# Surface energy and mean nearest-neighbour distance for a set of films with (0001) faces

The following 10 films with (0001) faces are listed with their surface energy and mean nearest-neighbour distance, as calculated with EAM in the program LAMMPS 22 Jul 2025.

| crystal | crystal structure | film | surface energy (J/m²) | mean nearest-neighbour distance (Å) |
|---|---|---|---|---|
| Ru(0001) | hcp | 4.2 Å | 3.031 | 2.682 |
| Ni(0001) | hcp | 16.3 Å | 1.428 | 2.482 |
| Au(0001) | P6_3/mmc | 4.8 Å | 0.749 | 2.735 |
| Cu(0001) | hcp | 8.4 Å | 1.215 | 2.526 |
| Zr(0001) | hcp | 15.4 Å | 1.529 | 3.156 |
| W2Mo5(0001) | R-3m | 6.3 Å | 2.729 | 2.670 |
| W3Mo(0001) | R-3m | 5.5 Å | 3.166 | 2.653 |
| WMo3(0001) | R-3m | 4.6 Å | 2.940 | 2.613 |
| Ag(0001) | R-3m | 4.7 Å | 0.613 | 2.843 |
| TaCo3(0001) | R-3m | 10.4 Å | 2.038 | 2.535 |

Among these crystals, the mean nearest-neighbour distance is largest for Zr(0001) and smallest for Ni(0001), at 3.156 Å and 2.482 Å respectively. Knowing the mean nearest-neighbour distance of a crystal in this table says little about its surface energy.